The workflow computed band gap and mean nearest-neighbour distance for 6 crystals of four elements. It used rVV10+U as the method and VASP as the program. The results are collected in the following table.

```
crystal    structure  band gap (eV)  mean nearest-neighbour distance (Å)
ZnInTlO4         R3m            0.0                                 2.09
SiSnPb2P4        I-4            0.2                                 2.48
ZnAlTlO4         R3m            0.9                                 1.96
Zn2SiSnP4        I-4            1.2                                 2.35
Cr2AgBiO8        I-4            1.4                                 1.82
AgMo2BiO8        I-4            2.2                                 1.92
```

The band gap is largest for AgMo2BiO8 (2.2 eV) and smallest for ZnInTlO4 (0.0 eV). As a rule, the mean nearest-neighbour distance is smaller in crystals whose band gap is larger. Compare SiSnPb2P4 with ZnInTlO4. The band gap is 0.2 eV for SiSnPb2P4 and 0.0 eV for ZnInTlO4, so it is larger for SiSnPb2P4. The mean nearest-neighbour distance is 2.48 Å for SiSnPb2P4 and 2.09 Å for ZnInTlO4, which is larger for SiSnPb2P4.